This table collects calculated Debye temperature, entropy at 298 K and Poisson's ratio for 16 crystals that contain silicon. The method throughout is PBEsol, and the program is VASP 6.6.1.

| crystal | elastic Debye temperature (K) | entropy at 298 K (J/(K·mol of atoms)) | Poisson's ratio |
|---|---|---|---|
| HfPtSi (half-Heusler) | 306.9 | 31.4 | 0.3223 |
| SrLaCu4Si4 (Cmmm) | 432.6 | 30.2 | 0.2426 |
| PtIrSi (half-Heusler) | 342.6 | 29.4 | 0.3324 |
| Hf4SiGe3S4 (I-42m) | 416.4 | 28.4 | 0.2285 |
| TiPtSi (Pnma) | 433.5 | 26.7 | 0.2822 |
| ScCu2Si2 (I4/mmm) | 505.2 | 26.5 | 0.2698 |
| ScHfNi4Si4 (Cmmm) | 456.6 | 25.2 | 0.3112 |
| ScZrNi4Si4 (Cmmm) | 508.7 | 24.3 | 0.3006 |
| TiRu2Si (P4/mmm) | 557.5 | 24.0 | 0.2768 |
| Co4Si3Ge (R3) | 589.5 | 22.0 | 0.2813 |
| ZrSiO (P4/nmm) | 642.9 | 20.6 | 0.2332 |
| VSi2 (P6_422) | 813.4 | 18.6 | 0.1725 |
| Si7C (P-43m) | 674.1 | 17.9 | 0.2375 |
| TaSiC2 (P3m1) | 512.8 | 17.0 | 0.2925 |
| SiO2 (P4_12_12) | 545.5 | 15.8 | -0.2359 |
| SiO2 (P3_221) | 540.6 | 14.7 | 0.0390 |

As a rule, crystals with a higher Debye temperature have a lower entropy at 298 K, though the tendency is not strict. Co4Si3Ge and TaSiC2 show an exception. The Debye temperature is higher for Co4Si3Ge (589.5 K, against 512.8 K for TaSiC2), yet the entropy at 298 K of Co4Si3Ge is higher: 22.0 J/(K·mol of atoms) against 17.0 J/(K·mol of atoms). Comparing ZrSiO with SiO2 (P3_221) gives one more exception: ZrSiO has a higher Debye temperature, 642.9 K against 540.6 K, yet a higher entropy at 298 K, 20.6 J/(K·mol of atoms) against 14.7 J/(K·mol of atoms). The Debye temperature hardly differs between ScZrNi4Si4 and TaSiC2, at 508.7 K and 512.8 K. Their entropies at 298 K, 24.3 J/(K·mol of atoms) and 17.0 J/(K·mol of atoms), differ clearly.